# Crystals of space group Im-3m: maximum zone-centre phonon frequency without LO shift, maximum atomic spin moment and lattice parameter a

Each row of the table is one of 9 crystals of space group Im-3m. The columns give the maximum zone-centre phonon frequency without LO shift, maximum atomic spin moment and lattice parameter a. All entries were obtained with PBEsol in the unnamed plane-wave code.

```
crystal   max. phonon at Γ, no LO shift (cm⁻¹)  max. spin moment of an atom (μB)  a (Å)
Ti4Al3Ru                                373.49                              0.25  6.251
Mn3AlCo4                                387.16                              2.56  5.618
MnFe4Co3                                327.45                              2.57  5.604
Fe4Co3Ni                                313.12                              2.68  5.600
Fe4Co3Pt                                316.75                              2.75  5.729
Fe4Co3Pd                                326.45                              2.78  5.715
Mn3AlIr4                                320.01                              3.31  5.993
MnNi4Ge3                                258.24                              3.34  5.772
Mn3AlPt4                                255.35                              3.77  6.140
```

No crystal in the table exceeds the maximum zone-centre phonon frequency without LO shift of Mn3AlCo4, which is 387.16 cm⁻¹. None falls below that of Mn3AlPt4, which is 255.35 cm⁻¹. In most pairs of crystals, the one with the larger maximum atomic spin moment has the lower maximum zone-centre phonon frequency without LO shift. An exception appears with Fe4Co3Pd and Fe4Co3Ni. With 2.78 μB, Fe4Co3Pd has the larger maximum atomic spin moment, while Fe4Co3Ni has 2.68 μB. The maximum zone-centre phonon frequency without LO shift of Fe4Co3Pd, 326.45 cm⁻¹, is higher than the 313.12 cm⁻¹ of Fe4Co3Ni. In the series Fe4Co3Ni 313.12 cm⁻¹, Fe4Co3Pd 326.45 cm⁻¹, Fe4Co3Pt 316.75 cm⁻¹, one element moves down its group. The maximum zone-centre phonon frequency without LO shift does not change in one direction throughout.